Here is what I got for 16 films with (100) faces. The table lists their density of states near the Fermi level and work function, all calculated with rVV10 in VASP. The structures were relaxed beforehand with PBEsol, not with the method used for these values.

| crystal | crystal structure | film | DOS within 0.2 eV of the Fermi level (states/eV per atom) | work function (eV) |
|---|---|---|---|---|
| TaVP2(100) | Imm2 | 9.6 Å | 0.7 | 4.92 |
| CuSe2(100) | Pnnm | 15.0 Å | 0.4 | 5.11 |
| Sc3Pb(100) | I4/mmm | 6.5 Å | 1.8 | 3.64 |
| Cu3Se2(100) | P-42_1m | 12.5 Å | 0.7 | 5.58 |
| Ti2SeS(100) | Imm2 | 4.9 Å | 0.9 | 4.10 |
| RuB2(100) | – | 10 Å, Ru at the surface | 0.3 | 5.19 |
| Ir2Ru5B14(100) | – | 10 Å, Ir at the surface | 0.3 | 5.36 |
| NiGe(100) | – | 8 Å, Ge at the surface | 0.6 | 4.77 |
| Ni3SiGe2(100) | – | 8 Å, Si at the surface | 0.5 | 4.91 |
| CoSbS(100) | Pmn2_1 | 5.4 Å | 0.9 | 4.92 |
| MnAlGe(100) | P4/nmm | 7.7 Å | 0.7 | 4.65 |
| CoB(100) | Pnma | 7.6 Å | 0.7 | 4.67 |
| ThCo2Si2(100) | I4/mmm | 8.0 Å | 0.6 | 4.22 |
| Hf3Ge2(100) | P4/mbm | 10.6 Å | 0.9 | 4.12 |
| Ir2RuSi6(100) | I4/mmm | 7.9 Å | 0.4 | 5.00 |
| TaSiAs(100) | P4/nmm | 3.5 Å | 0.5 | 4.87 |

The density of states near the Fermi level and the work function run against each other fairly well: a higher density of states near the Fermi level mostly means a smaller work function, with some exceptions. One case that doesn't fit is CoSbS(100) compared with ThCo2Si2(100). The density of states near the Fermi level of CoSbS(100) is 0.9 states/eV per atom and that of ThCo2Si2(100) is 0.6 states/eV per atom, but the work function of CoSbS(100) (4.92 eV) is larger than the 4.22 eV of ThCo2Si2(100). The 3 crystals that contain ruthenium have a mean work function of 5.18 eV, the others one of 4.65 eV.